### Volume per atom, estimated Vickers hardness and elastic constant C44 for a set of crystals of space group R3m

Here we collect calculated volume per atom, estimated Vickers hardness and elastic constant C44 for 9 crystals of space group R3m. The calculations used PBEsol and were run in the unnamed code.

```
crystal,volume per atom (Å³),estimated Vickers hardness (GPa),C44 (GPa)
SiGe4SnN8,10.207,24.46,148.69
Ga3In2N5,12.981,11.11,59.49
B7Sb2As2P3,13.859,18.12,107.42
AlInP2,22.805,5.72,33.23
Ga4BSb2As3,22.817,6.15,38.40
Al7Sb2As4P,24.190,5.47,31.49
Ga4In3As7,25.016,5.01,29.80
Al5Sb4As,27.876,4.57,26.77
In5SbAs3P,28.853,3.71,22.26
```

Crystals with a larger volume per atom mostly have a lower elastic constant C44, though this is a tendency and not a strict rule. B7Sb2As2P3 and Ga3In2N5 go against this trend. B7Sb2As2P3 has the larger volume per atom of the two (13.859 Å³ against 12.981 Å³), yet its elastic constant C44 (107.42 GPa) is higher than that of Ga3In2N5 (59.49 GPa).

Of all the crystals listed, In5SbAs3P has the largest volume per atom, at 28.853 Å³. The smallest value belongs to SiGe4SnN8, at 10.207 Å³. Of the crystals in the table, 6 contain arsenic. Their mean volume per atom is 23.768 Å³, while the others average 15.331 Å³.